### Calculated defect formation energy and outward shift of the neighbours for point defects in crystals that contain tungsten

For 8 point defects in crystals that contain tungsten I calculated the defect formation energy and outward shift of the neighbours with r2SCAN, using the unnamed plane-wave code, and collected the results in the table below.

```
crystal     crystal structure                                                    defect  defect formation energy (eV)  mean outward shift of neighbours (Å)
AlW2N                P6_3/mmc                               W vacancy, cell of 31 atoms                          0.18                                 0.060
WN                   P6_3/mmc                 W vacancy (site 1 of 2), cell of 31 atoms                         -0.55                                 0.027
TiNbAl12W2             I4/mmm                        Ti-on-W antisite, cell of 32 atoms                         -1.36                                -0.006
W2MoS6                      –          S vacancy (next to 3 W), sheet, cell of 26 atoms                          3.08                                -0.033
VW2N3                    Amm2                 N vacancy (next to 6 W), cell of 29 atoms                          0.18                                -0.037
TaNbW2                   P2/m                              Ta vacancy, cell of 31 atoms                          3.82                                -0.082
TiWSi3C5                 P3m1        C vacancy (next to 3 Si and 1 W), cell of 39 atoms                          1.81                                -0.133
TiIr2WO8                 Immm  O vacancy (next to 1 Ir, 1 Ti and 1 W), cell of 23 atoms                          3.79                                -0.254
```

The highest defect formation energy in the table belongs to the Ta vacancy in TaNbW2 (3.82 eV). The lowest belongs to the Ti-on-W antisite in TiNbAl12W2 (-1.36 eV). As a rough rule, crystals with a larger outward shift of the neighbours here tend to have a lower defect formation energy, though not in every case. For the W vacancy in AlW2N and the Ti-on-W antisite in TiNbAl12W2, the outward shift of the neighbours is 0.060 Å and -0.006 Å, and the defect formation energy is 0.18 eV and -1.36 eV. Here the crystal with the larger outward shift of the neighbours has the higher defect formation energy, against the tendency. The defect energies are for neutral defects, with atoms taken from or given to the pure elements.